Using GPAW 26.7.0 with PBEsol, the density and mean nearest-neighbour distance were calculated for 12 crystals of two elements, and the results are collected below. The mean atomic mass requires no calculation beyond the formula and is given for reference.

\begin{tabular}{lrrrr}
\hline
crystal & structure & density (g/cm³) & mean nearest-neighbour distance (Å) & mean atomic mass (u) \\
\hline
BaS3 & P-42\_1m & 4.06 & 2.36 & 58.38 \\
ZnS & P6\_3/mmc & 4.23 & 2.28 & 48.72 \\
Si3As4 & P-43m & 4.30 & 2.40 & 54.85 \\
GeTe & P6\_3/mmc & 5.14 & 2.89 & 100.11 \\
Li2Sn5 & P4/mbm & 6.28 & 2.99 & 86.78 \\
CuH & wurtzite & 6.88 & 1.72 & 32.28 \\
TaAl2 & Cmmm & 8.19 & 2.72 & 78.30 \\
Ni3Te2 & P2\_1/m & 8.61 & 2.50 & 86.26 \\
YTl & CsCl type & 9.42 & 3.23 & 146.64 \\
Rh2P & antifluorite & 9.43 & 2.38 & 78.93 \\
ZrBi & P6\_3/mmc & 9.63 & 2.93 & 150.10 \\
RuBi2 & Pnnm & 12.26 & 2.70 & 173.01 \\
\hline
\end{tabular}

The highest density in the table belongs to RuBi2 (12.26 g/cm³). The lowest belongs to BaS3 (4.06 g/cm³). As a rule, though not without exception, the crystals with a higher mean atomic mass also show a higher density. The tendency does not hold for BaS3 and CuH. Although BaS3 has a higher mean atomic mass (58.38 u, against 32.28 u for CuH), its density of 4.06 g/cm³ is lower than the 6.88 g/cm³ of CuH. The lower density of BaS3 relative to CuH arises despite its heavier atoms. The explanation lies wholly in the space each atom occupies: 23.88 Å³ for BaS3 and 7.79 Å³ for CuH.